Listed below are the calculated electron affinity, band gap and ionisation energy of 8 sheets that contain hafnium. All values come from LDA calculations carried out in Quantum ESPRESSO. Before these calculations, the structures were relaxed with PBEsol.

```json
[
  {"crystal": "HfPtSe4", "electron affinity (eV)": 4.8, "band gap (eV)": 0.6, "ionisation energy (eV)": 5.373},
  {"crystal": "ZrHfSe4", "electron affinity (eV)": 5.4, "band gap (eV)": 0.3, "ionisation energy (eV)": 5.687},
  {"crystal": "Hf2Pt2Se3S5", "electron affinity (eV)": 5.0, "band gap (eV)": 0.9, "ionisation energy (eV)": 5.871},
  {"crystal": "HfS3", "electron affinity (eV)": 5.1, "band gap (eV)": 0.9, "ionisation energy (eV)": 6.061},
  {"crystal": "HfPtS4", "electron affinity (eV)": 5.0, "band gap (eV)": 1.2, "ionisation energy (eV)": 6.251},
  {"crystal": "Hf2TiS6", "electron affinity (eV)": 5.8, "band gap (eV)": 0.5, "ionisation energy (eV)": 6.269},
  {"crystal": "ZrHf4TiS12", "electron affinity (eV)": 5.7, "band gap (eV)": 0.7, "ionisation energy (eV)": 6.393},
  {"crystal": "ZrHf2S6", "electron affinity (eV)": 5.5, "band gap (eV)": 1.0, "ionisation energy (eV)": 6.503}
]
```

Of all crystals listed, Hf2TiS6 has the largest electron affinity (5.8 eV), while HfPtSe4 has the smallest (4.8 eV). The table shows a tendency for the electron affinity to be larger in crystals whose ionisation energy is higher. The tendency does not hold for every pair. For HfPtS4, the ionisation energy is higher than for ZrHfSe4 (6.251 eV and 5.687 eV), but the electron affinity is smaller (5.0 eV and 5.4 eV). Averaged over the 3 crystals that contain platinum, the electron affinity is 4.9 eV. For the remaining crystals the mean is 5.5 eV.